The table holds 15 oxygen vacancies in crystals that contain oxygen with their outward shift of the neighbours, gap between filled and empty levels and maximum shift of a host atom, all calculated with PBEsol using VASP.

<table>
<tr><th>crystal</th><th>crystal structure</th><th>defect</th><th>mean outward shift of neighbours (Å)</th><th>gap between filled and empty levels (eV)</th><th>max. shift of a host atom (Å)</th></tr>
<tr><td>Co3O4</td><td>Fd-3m</td><td>O vacancy, cell of 27 atoms</td><td>−0.1</td><td>0.000</td><td>0.128</td></tr>
<tr><td>Li2TaNbO6</td><td>R3</td><td>O vacancy (site 2 of 2), cell of 39 atoms</td><td>0.1</td><td>0.399</td><td>0.129</td></tr>
<tr><td>ZrHf2TiO8</td><td>P-42m</td><td>O vacancy (3-fold site), cell of 23 atoms</td><td>0.0</td><td>0.240</td><td>0.132</td></tr>
<tr><td>CaSiO3</td><td>P-1</td><td>O vacancy (site 4 of 9), cell of 29 atoms</td><td>−0.1</td><td>3.224</td><td>0.160</td></tr>
<tr><td>ScZnInO4</td><td>R3m</td><td>O vacancy (next to 1 Sc and 3 Zn), cell of 27 atoms</td><td>−0.1</td><td>0.998</td><td>0.174</td></tr>
<tr><td>Al2SiO5</td><td>P-1</td><td>O vacancy (site 3 of 10), cell of 31 atoms</td><td>−0.2</td><td>4.031</td><td>0.215</td></tr>
<tr><td>ScGa2InO6</td><td>P3m1</td><td>O vacancy (next to 1 Ga and 3 In), cell of 29 atoms</td><td>0.0</td><td>0.454</td><td>0.226</td></tr>
<tr><td>ZnSb2O4</td><td>P4_2/mbc</td><td>O vacancy (next to 2 Sb and 1 Zn), cell of 27 atoms</td><td>−0.1</td><td>1.129</td><td>0.241</td></tr>
<tr><td>LiGaSiO4</td><td>C2/m</td><td>O vacancy (4-fold site), cell of 27 atoms</td><td>−0.2</td><td>2.559</td><td>0.258</td></tr>
<tr><td>Na2AlGaO4</td><td>Pc</td><td>O vacancy (site 4 of 4), cell of 31 atoms</td><td>−0.2</td><td>2.977</td><td>0.276</td></tr>
<tr><td>MgZn2CdO4</td><td>R3m</td><td>O vacancy (next to 1 Cd and 3 Mg), cell of 31 atoms</td><td>0.0</td><td>1.044</td><td>0.345</td></tr>
<tr><td>MgGeO3</td><td>Cmcm</td><td>O vacancy (4-fold site), cell of 29 atoms</td><td>0.0</td><td>2.081</td><td>0.348</td></tr>
<tr><td>GaBO3</td><td>R-3c</td><td>O vacancy, cell of 39 atoms</td><td>−0.1</td><td>3.038</td><td>0.424</td></tr>
<tr><td>B2O3</td><td>P3_121</td><td>O vacancy (site 1 of 2), cell of 44 atoms</td><td>−0.3</td><td>4.437</td><td>0.492</td></tr>
<tr><td>KPH2SO3</td><td>Cm</td><td>O vacancy (next to 1 H), cell of 31 atoms</td><td>−1.0</td><td>4.618</td><td>0.987</td></tr>
</table>

As a rough rule, a larger maximum shift of a host atom comes with a larger gap between filled and empty levels in these crystals. The O vacancy in MgZn2CdO4 and the O vacancy in CaSiO3 do not fit the trend: maximum shift of a host atom 0.345 Å against 0.160 Å, yet gap between filled and empty levels 1.044 eV against 3.224 eV, so the gap between filled and empty levels of the O vacancy in MgZn2CdO4 is smaller. The maximum shift of a host atom of the O vacancy in KPH2SO3, 0.987 Å, is the largest maximum shift of a host atom here, while that of the O vacancy in Co3O4, 0.128 Å, is the smallest maximum shift of a host atom.